### Calculated change in volume per atom and distance to the site's neighbours of titanium-doped crystals that contain selenium

The table lists the change in volume per atom and distance to the site's neighbours of 7 titanium-doped crystals that contain selenium. All values were calculated with PET-OMat-S in UPET.

| crystal | crystal structure | defect | change in volume (%) | mean distance to neighbours (Å) |
|---|---|---|---|---|
| ZrCdSeC | P3m1 | Ti-doped, cell of 36 atoms | −0.91 | 1.819 |
| NbTl3Se4 | I-43m | Ti-doped, cell of 32 atoms | −1.51 | 2.409 |
| KFeSe2 | C2/c | Ti-doped, cell of 32 atoms | 2.81 | 2.413 |
| Cu2ZnSnSe4 | I-42m | Ti-doped, cell of 40 atoms | −1.17 | 2.447 |
| GaCuSe2 | I-42d | Ti-doped, cell of 32 atoms | 2.53 | 2.533 |
| Cr2CdSe4 | spinel | Ti-doped, cell of 28 atoms | 0.96 | 2.602 |
| PbSe | rock salt | Ti-doped, cell of 32 atoms | −2.32 | 2.773 |

In this table, knowing the distance to the site's neighbours does not tell us much about the change in volume per atom.